**Longitudinal speed of sound and bulk modulus of crystals of three elements**

The table lists the longitudinal speed of sound and bulk modulus of 8 crystals of three elements, calculated with MACE-MPA-0 in MACE. The mean atomic mass followed from the formula and was not part of the calculated results.

\begin{tabular}{lrrr}
\hline
crystal & longitudinal speed of sound (km/s) & bulk modulus (GPa) & mean atomic mass (u) \\
\hline
MgZrO3 (R-3) & 7.170 & 139.46 & 33 \\
ScIn3O6 (R-3) & 6.264 & 157.65 & 49 \\
Ca5CdO6 (Cm) & 5.910 & 79.78 & 34 \\
Mg5SeS4 (Cm) & 5.902 & 54.35 & 33 \\
CoNiPd2 (Cm) & 5.112 & 176.52 & 83 \\
Si2Ge3Sn (Cm) & 4.764 & 63.17 & 65 \\
SnSO (Imma) & 4.255 & 51.03 & 56 \\
Cd6Sb3As (R-3m) & 2.613 & 34.00 & 111 \\
\hline
\end{tabular}

Crystals with a higher mean atomic mass mostly had a lower longitudinal speed of sound. ScIn3O6 and Mg5SeS4 did not follow this tendency. ScIn3O6 had the higher mean atomic mass of the two (49 u against 33 u), but its longitudinal speed of sound of 6.264 km/s was higher than the 5.902 km/s of Mg5SeS4.

Another exception was found for CoNiPd2 and SnSO. The mean atomic mass of CoNiPd2, 83 u, was higher than that of SnSO, 56 u, but the longitudinal speed of sound of CoNiPd2, 5.112 km/s, was higher than that of SnSO, 4.255 km/s. The highest longitudinal speed of sound was found for MgZrO3, at 7.170 km/s. The lowest longitudinal speed of sound belonged to Cd6Sb3As, at 2.613 km/s.